### Crystals of space group P-31m that contain carbon: lattice parameter c, mean nearest-neighbour distance and density of states near the Fermi level

Using the unnamed code and HSE06, I worked out the lattice parameter c, mean nearest-neighbour distance and density of states near the Fermi level of 7 crystals of space group P-31m that contain carbon. The results are gathered in the table. The mean atomic mass in the table follows from the formula alone, not from any calculation.

<table>
<tr><th>crystal</th><th>mean atomic mass (u)</th><th>c (Å)</th><th>mean nearest-neighbour distance (Å)</th><th>DOS within 0.2 eV of the Fermi level (states/eV per atom)</th></tr>
<tr><td>Nb2C</td><td>66</td><td>4.920</td><td>2.175</td><td>0.3</td></tr>
<tr><td>Ta2C</td><td>125</td><td>4.898</td><td>2.174</td><td>0.3</td></tr>
<tr><td>Ta6CN2</td><td>125</td><td>4.913</td><td>2.156</td><td>0.3</td></tr>
<tr><td>Nb6CN2</td><td>66</td><td>4.948</td><td>2.155</td><td>0.3</td></tr>
<tr><td>W2C</td><td>127</td><td>4.737</td><td>2.091</td><td>0.4</td></tr>
<tr><td>Mo2C</td><td>68</td><td>4.719</td><td>2.088</td><td>0.5</td></tr>
<tr><td>V6CN2</td><td>38</td><td>4.451</td><td>1.972</td><td>0.3</td></tr>
</table>

Nb2C has the largest mean nearest-neighbour distance here (2.175 Å), while V6CN2 sits at the other end with 1.972 Å. Crystals with a larger lattice parameter c mostly turn out to have a larger mean nearest-neighbour distance as well. Nb6CN2 and Ta2C break the pattern. With 4.948 Å, Nb6CN2 has the larger lattice parameter c (against 4.898 Å for Ta2C), while its mean nearest-neighbour distance of 2.155 Å is smaller than the 2.174 Å of Ta2C. Here only one element changes, going down a group, and the mean nearest-neighbour distance climbs at each step: V6CN2 1.972 Å, Nb6CN2 2.155 Å, Ta6CN2 2.156 Å.